Table of mean nearest-neighbour distance, elastic constant C12, transverse speed of sound and elastic constant C44 for crystals that contain phosphorus

Entries: 8 crystals that contain phosphorus. For each, mean nearest-neighbour distance, elastic constant C12, transverse speed of sound and elastic constant C44 as calculated with PET-OMAD-S (UPET 0.3.1).

```
crystal	structure	mean nearest-neighbour distance (Å)	C12 (GPa)	transverse speed of sound (km/s)	C44 (GPa)
Ga4SbAs2P	I-42m	2.421	44.2	2.7	51.8
B3AsPN	P3m1	1.797	129.5	5.2	127.6
Al2PN	R-3m	2.217	159.1	4.0	96.7
Na3PSe4	I-43m	2.504	15.6	1.4	5.6
ZnGeP2	I-42d	2.336	60.4	3.3	60.2
HfP	rock salt	2.592	47.5	2.6	32.0
Ga3P2N	P3m1	2.152	61.4	3.2	44.2
InBSbP	R3m	2.182	39.3	2.8	33.9
```

Range of elastic constant C12: from 15.6 GPa for Na3PSe4 to 159.1 GPa for Al2PN. Where the transverse speed of sound is higher, the elastic constant C12 is mostly higher too. InBSbP vs HfP: the transverse speed of sound of InBSbP is higher (2.8 km/s vs 2.6 km/s), its elastic constant C12 lower (39.3 GPa vs 47.5 GPa). Contrary to the trend. Mean elastic constant C12: 116.7 GPa for the 3 crystals that contain nitrogen, 41.4 GPa for the others.